Maximum gap near the Fermi level and maximum atomic spin moment of point defects in crystals that contain nitrogen

Below are maximum gap near the Fermi level and maximum atomic spin moment for 8 point defects in crystals that contain nitrogen. All values come from LDA calculations run in SIESTA 5.4.2. All structures were taken from an earlier relaxation with PBE.

```
crystal    crystal structure                                                             defect  max. gap near the Fermi level (eV)  max. spin moment of an atom (μB)
Si3N4                   P31c                                          S-doped, cell of 28 atoms                               2.422                               0.3
KLiHfN2                P-4m2                                       Hf vacancy, cell of 29 atoms                               1.734                               0.5
ScAlN2                  P3m1                N vacancy (next to 3 Al and 1 Sc), cell of 35 atoms                               1.469                               0.3
Ca2NCl                 P-3m1                                          C-doped, cell of 36 atoms                               1.382                               0.6
YN                 rock salt                                        Y vacancy, cell of 31 atoms                               0.607                               0.1
Li3N                  P6/mmm  C-doped, +1% biaxial strain in the (0001) plane, cell of 32 atoms                               0.594                               0.6
AlGa4InN6               P3m1                         Ga vacancy (site 1 of 4), cell of 35 atoms                               0.459                               0.7
ScN                rock salt                                       Sc vacancy, cell of 31 atoms                               0.274                               0.1
```

Across these crystals, the maximum atomic spin moment varies without a clear dependence on the maximum gap near the Fermi level.